The band gap and maximum atomic spin moment were calculated for 8 crystals of three elements. The method is HSE06. The program is VASP. The structures come from an earlier relaxation with PBEsol. The mean atomic mass comes from the formula, not from the calculations.

| crystal | structure | mean atomic mass (u) | band gap (eV) | max. spin moment of an atom (μB) |
|---|---|---|---|---|
| CrBiO3 | R3c | 61.79 | 3.314 | 2.810 |
| HfVSe4 | Cmmm | 90.89 | 0.000 | 1.785 |
| ZnCr2O4 | I4_1/amd | 33.34 | 4.341 | 2.849 |
| RbMnF3 | cubic perovskite | 39.48 | 5.513 | 4.608 |
| RbNiCl3 | P6_3/mmc | 50.10 | 3.980 | 1.625 |
| GdMg2Pt9 | R-3m | 163.47 | 0.000 | 6.889 |
| MnZnSe2 | Cm | 69.56 | 2.506 | 4.398 |
| Nb2NiO6 | P4_2/mnm | 37.83 | 3.451 | 1.713 |

The band gap and the mean atomic mass tend to move in opposite directions. A larger band gap mostly goes with a lower mean atomic mass. One exception is RbMnF3. It has a larger band gap than ZnCr2O4 (5.513 eV against 4.341 eV), but a higher mean atomic mass (39.48 u against 33.34 u).